Here are 11 crystals that contain tin, each with its mean nearest-neighbour distance and elastic constant C33 as calculated by MACE-MPA-0. The calculations were run in MACE 0.3.16.

| crystal | structure | mean nearest-neighbour distance (Å) | C33 (GPa) |
|---|---|---|---|
| ZrSi5SnC5 | P3m1 | 1.98 | 315.17 |
| ZnSnO3 | R-3 | 2.06 | 217.48 |
| Ba3TiSn2O9 | P4/mmm | 2.21 | 260.76 |
| Si3Ge2Sn | P3m1 | 2.45 | 124.75 |
| NiCuSn | I4mm | 2.61 | 244.76 |
| NiAuSnBi | P3m1 | 2.69 | 130.37 |
| ZnCdSn2Sb4 | I-4 | 2.74 | 54.79 |
| TiSnTe | P3m1 | 2.78 | 78.31 |
| InCuSn2 | P-6m2 | 2.79 | 55.53 |
| MgCd2Ag4Sn | R-3m | 2.89 | 87.97 |
| Cs4TiSnI12 | R-3m | 3.16 | 13.94 |

Of all the crystals in the table, Cs4TiSnI12 has the largest mean nearest-neighbour distance, at 3.16 Å, and ZrSi5SnC5 has the smallest, at 1.98 Å. There is a general tendency in the table for a larger mean nearest-neighbour distance to go along with a lower elastic constant C33. One exception is MgCd2Ag4Sn. Its mean nearest-neighbour distance of 2.89 Å is larger than the 2.74 Å of ZnCdSn2Sb4, but its elastic constant C33, at 87.97 GPa, is higher than that of ZnCdSn2Sb4, at 54.79 GPa.